We look at 16 films that contain phosphorus in this table. The columns hold the ionisation energy, band gap and electron affinity. Every value was calculated with SIESTA using LDA. All structures had already been relaxed with PBE. The calculations here used those structures.

```
crystal            crystal structure                    film  ionisation energy (eV)  band gap (eV)  electron affinity (eV)
Na2InCuP2(001)                     –  7 Å, Na at the surface                   2.134            0.2                    1.96
K4BeAsP(11-20)                   R3m                  11.3 Å                   2.410            0.5                    1.86
Ca4AsPI2(010)                   C2/m                   6.5 Å                   3.294            0.6                    2.65
Li2Zn2AsP(11-20)                 R3m                   6.2 Å                   4.401            0.8                    3.63
Al5AsP4(100)                     I-4                  13.2 Å                   5.030            0.4                    4.63
In4AsP2N(11-20)                  R3m                   6.1 Å                   5.037            0.5                    4.56
Ga2In3AsP4(11-20)                R3m                   6.2 Å                   5.321            0.6                    4.74
AlIn2AsP2(11-20)                P3m1                   8.3 Å                   5.361            1.3                    4.02
Ga5SbAs2P2(11-20)                R3m                   4.1 Å                   5.420            1.6                    3.86
Ga5As4P(11-20)                   R3m                   4.0 Å                   5.465            1.6                    3.83
Al2PN(11-20)                    P3m1                   5.2 Å                   5.482            1.3                    4.18
In5AsP4(11-20)                   R3m                   4.2 Å                   5.500            1.8                    3.71
Al2SbP(010)                       Cm                   4.1 Å                   5.514            1.8                    3.76
AlGaInP3(11-20)                 P3m1                   6.0 Å                   5.590            0.6                    5.00
Li3PS4(100)                    I-42m                  11.2 Å                   5.678            2.1                    3.60
Li3PSe2S2(100)               P-42_1m                   6.2 Å                   5.889            2.5                    3.41
```

A rough rule holds in this set. A larger band gap tends to come with a higher ionisation energy. Treat it as a tendency only. Here is a case that breaks the rule. Ga5SbAs2P2(11-20) has a band gap of 1.6 eV, AlGaInP3(11-20) one of 0.6 eV. So the band gap is larger for Ga5SbAs2P2(11-20). Its ionisation energy is 5.420 eV, though, and that is lower than 5.590 eV for AlGaInP3(11-20).